# Calculated maximum atomic spin moment, surface energy and mean nearest-neighbour distance of films with (11-20) faces

The table lists the maximum atomic spin moment, surface energy and mean nearest-neighbour distance of 10 films with (11-20) faces, calculated with PBEsol in GPAW 26.7.0.

| crystal | crystal structure | film | max. spin moment of an atom (μB) | surface energy (J/m²) | mean nearest-neighbour distance (Å) |
|---|---|---|---|---|---|
| CoCu2(11-20) | CdI2 type | 3.7 Å | 1.876 | 2.19 | 2.377 |
| CoAg(11-20) | R-3m | 5.3 Å | 1.878 | 1.47 | 2.437 |
| CoNi(11-20) | R-3m | 4.9 Å | 1.897 | 2.80 | 2.367 |
| SrMn2As2(11-20) | P-3m1 | 7.9 Å | 2.874 | 0.92 | 2.499 |
| FeNi(11-20) | WC type | 4.9 Å | 2.887 | 2.64 | 2.398 |
| CrCdTeS(11-20) | P3m1 | 5.7 Å | 3.158 | 0.27 | 2.430 |
| ZnCrTe2(11-20) | R-3m | 7.9 Å | 3.530 | 0.56 | 2.675 |
| MnHgTe2(11-20) | R3m | 4.5 Å | 4.152 | 0.26 | 2.664 |
| MnCdTeSe(11-20) | R3m | 6.5 Å | 4.185 | 0.35 | 2.556 |
| MnZnSe2(11-20) | P3m1 | 8.1 Å | 4.200 | 0.39 | 2.417 |

Among these crystals, the maximum atomic spin moment is largest for MnZnSe2(11-20), at 4.200 μB, and smallest for CoCu2(11-20), at 1.876 μB. As a tendency, the maximum atomic spin moment is smaller for the crystals with a higher surface energy. CoNi(11-20) and CoCu2(11-20) run against this tendency. The surface energy is 2.80 J/m² for CoNi(11-20) and 2.19 J/m² for CoCu2(11-20), but the maximum atomic spin moment of CoNi(11-20), 1.897 μB, is larger than that of CoCu2(11-20), 1.876 μB. Averaged over the 3 crystals that contain cobalt, the maximum atomic spin moment is 1.884 μB, compared with 3.569 μB for the rest.